Below are the maximum atomic spin moment and maximum gap near the Fermi level of 8 point defects in crystals that contain gallium. All values come from HSEsol calculations run in the unnamed plane-wave code. All calculations start from structures relaxed with r2SCAN.

```
crystal,crystal structure,defect,max. spin moment of an atom (μB),max. gap near the Fermi level (eV)
Sc2AlGaO6,R3,"Zn-doped, cell of 40 atoms",0.2,5.4
AlGa3O6,R3,"Zn-doped, cell of 40 atoms",0.1,4.6
Sc3GaO6,R-3,"Ga vacancy, cell of 39 atoms",0.4,4.5
Al3GaO6,Cm,"Al vacancy (site 2 of 3), cell of 29 atoms",0.8,3.0
Sc2GaIn2N5,Cm,"N interstitial, cell of 31 atoms",0.2,1.6
AlGa7N8,Cm,"Si-doped, cell of 48 atoms",0.2,1.2
AlGaIn2As2P2,Fmm2,"Fe-doped, cell of 32 atoms",3.7,0.8
Ga3InAs4,P-43m,"As interstitial, cell of 33 atoms",0.1,0.3
```

We see no clear link between the maximum gap near the Fermi level and the maximum atomic spin moment for these crystals.